## Table of minimum direct gap, density and maximum zone-centre phonon frequency without LO shift: crystals that contain magnesium

For 7 crystals that contain magnesium, unnamed-code calculations at the PBEsol+D3(BJ)-ATM level give the minimum direct gap, density and maximum zone-centre phonon frequency without LO shift shown below. Mean atomic mass comes from the formula, not from the calculations.

\begin{tabular}{lrrrrr}
\hline
crystal & structure & mean atomic mass (u) & minimum direct gap (eV) & density (g/cm³) & max. phonon at Γ, no LO shift (cm⁻¹) \\
\hline
MgBr2 & rutile & 61.4 & 3.2 & 4.0 & 284.8 \\
Mg4TeSe3 & Pm-3m & 57.7 & 1.3 & 4.6 & 294.8 \\
MgSiAs2 & I-42d & 50.6 & 1.0 & 3.7 & 400.9 \\
MgCl2 & rutile & 31.7 & 4.7 & 2.5 & 321.5 \\
MgS & rock salt & 28.2 & 3.9 & 2.8 & 264.3 \\
MgF2 & rutile & 20.8 & 7.0 & 3.2 & 510.8 \\
MgH2 & rutile & 8.8 & 4.5 & 1.5 & 1515.7 \\
\hline
\end{tabular}

Of all entries, Mg4TeSe3 has the highest density (4.6 g/cm³) and MgH2 the lowest (1.5 g/cm³). As mean atomic mass rises, density mostly rises too. Against this tendency, the mean atomic mass of MgCl2 exceeds that of MgF2 (31.7 u against 20.8 u), while its density is lower: 2.5 g/cm³ against 3.2 g/cm³. Although its atoms are heavier, MgCl2 is less dense than MgF2. They take up more room, 21.02 Å³ per atom compared with 10.82 Å³, and since density is mean atomic mass over volume per atom, this decides it. Replacing one element by its heavier group neighbours gives no steady trend in density: MgF2 3.2 g/cm³, MgCl2 2.5 g/cm³, MgBr2 4.0 g/cm³.